### Computed lattice parameter a and minimum direct gap of crystals with the rock-salt structure

For 13 crystals with the rock-salt structure, the table gives lattice parameter a and minimum direct gap. The values come from PW91 calculations run in SIESTA. Unlike the other columns, the mean atomic mass needs no calculation beyond the formula.

| crystal | a (Å) | mean atomic mass (u) | minimum direct gap (eV) |
|---|---|---|---|
| PbSe | 6.248 | 143.09 | 0.6 |
| BaSe | 6.662 | 108.15 | 2.6 |
| AgBr | 5.846 | 93.89 | 2.6 |
| CsF | 6.055 | 75.95 | 5.7 |
| MgTe | 6.008 | 75.95 | 2.0 |
| NaI | 6.525 | 74.95 | 3.8 |
| SrS | 6.063 | 59.84 | 3.1 |
| RbF | 5.715 | 52.23 | 5.6 |
| MgSe | 5.539 | 51.64 | 2.4 |
| LiBr | 5.533 | 43.42 | 4.9 |
| NaCl | 5.700 | 29.22 | 5.1 |
| KF | 5.404 | 29.05 | 6.1 |
| MgO | 4.278 | 20.15 | 4.3 |

On the whole, lattice parameter a follows mean atomic mass: where the mean atomic mass is higher, the lattice parameter a tends to be larger. Compare AgBr with NaI. AgBr has the higher mean atomic mass, 93.89 u against 74.95 u, and still its lattice parameter a of 5.846 Å is smaller than the 6.525 Å of NaI. Along the series KF 5.404 Å, RbF 5.715 Å, CsF 6.055 Å, where one element moves down its group, the lattice parameter a rises at each step.